The table below lists the minimum direct gap, effective electron mass and volume per atom of 18 crystals of three elements, calculated with revTPSS in VASP.

| crystal | structure | minimum direct gap (eV) | electron mass (mₑ) | volume per atom (Å³) |
|---|---|---|---|---|
| LiBO2 | P2_1/c | 5.808 | 0.6 | 9.234 |
| CaHfO3 | cubic perovskite | 4.138 | 0.5 | 13.642 |
| SrZrO3 | cubic perovskite | 3.728 | 0.5 | 14.409 |
| Si2SnO6 | C2 | 3.566 | 0.6 | 14.375 |
| HfSnO4 | I4_1/a | 3.175 | 0.4 | 11.288 |
| KLuS2 | R-3m | 2.976 | 0.5 | 22.711 |
| Rb3NbO8 | I-42m | 2.960 | 2.6 | 17.444 |
| ZrTiO4 | I4_1md | 2.562 | 1.2 | 11.786 |
| HfGeO4 | P-42_1m | 2.477 | 0.4 | 11.109 |
| Al2CS | P3m1 | 2.301 | 0.4 | 15.465 |
| KMgP | P4/nmm | 1.931 | 0.2 | 25.223 |
| AlInP2 | P-4m2 | 1.843 | 0.3 | 23.010 |
| Mg4TeSe3 | R3m | 1.809 | 0.2 | 28.294 |
| VTl3Se4 | I-43m | 1.614 | 1.4 | 29.012 |
| MgZn2O3 | R3 | 1.443 | 0.2 | 11.966 |
| TlReS4 | I4_1/amd | 1.141 | 0.7 | 30.179 |
| ZnCdTe2 | P-4m2 | 1.083 | 0.1 | 31.390 |
| RbMgBi | P4/nmm | 0.526 | 0.1 | 36.360 |

There is a general tendency for the volume per atom to fall as the minimum direct gap rises, though not in every case. This does not hold for SrZrO3 and HfGeO4. Although SrZrO3 has a larger minimum direct gap, 3.728 eV against 2.477 eV, its volume per atom of 14.409 Å³ is larger than the 11.109 Å³ of HfGeO4.

Of KLuS2 and MgZn2O3, KLuS2 has the larger minimum direct gap, 2.976 eV to 1.443 eV, and still its volume per atom (22.711 Å³) is larger than that of MgZn2O3 (11.966 Å³). So this pair breaks the tendency too. Of all the crystals here, LiBO2 has the largest minimum direct gap (5.808 eV), while RbMgBi has the smallest (0.526 eV).